## A table of films that contain sulfur and their band gap, electron affinity and ionisation energy

This table collects 9 films that contain sulfur together with their band gap, electron affinity and ionisation energy. The values come from calculations with LDA, run in CP2K 2026.2. Keep in mind that the structures were first relaxed with PBE, and only then were the values calculated with another method.

```
crystal               crystal structure    film  band gap (eV)  electron affinity (eV)  ionisation energy (eV)
Cs2Rb2Se3S3(010)                     Cm  11.9 Å            0.9                   3.566                    4.45
PbS(10-10)                       P6_3mc   3.6 Å            0.8                   3.875                    4.64
Al2CS(11-20)                        R3m  10.4 Å            0.8                   3.958                    4.79
Mg2Zn3SnSe3S3(10-10)               P31m  18.1 Å            1.2                   3.730                    4.91
Cd3SeS2(11-20)                     P3m1   4.3 Å            2.0                   4.122                    6.12
Mg6Te2SeS3(10-10)                  P31m  12.8 Å            2.3                   3.929                    6.21
ZnCdSeS(11-20)                     P3m1   4.1 Å            2.5                   3.768                    6.26
AlGaS3(001)                        C2/m  20.6 Å            1.2                   5.312                    6.52
InAgS2(11-20)                      R-3m   7.6 Å            2.4                   4.201                    6.62
```

As a general tendency, the electron affinity is larger where the ionisation energy is higher. The trend is not followed by ZnCdSeS(11-20) and Al2CS(11-20). The ionisation energy of ZnCdSeS(11-20) is higher (6.26 eV, against 4.79 eV for Al2CS(11-20)), while the electron affinity of ZnCdSeS(11-20), at 3.768 eV, is smaller than the 3.958 eV of Al2CS(11-20). The crystals that contain selenium, 5 in all, have a mean electron affinity of 3.823 eV, while the other crystals have a mean of 4.337 eV.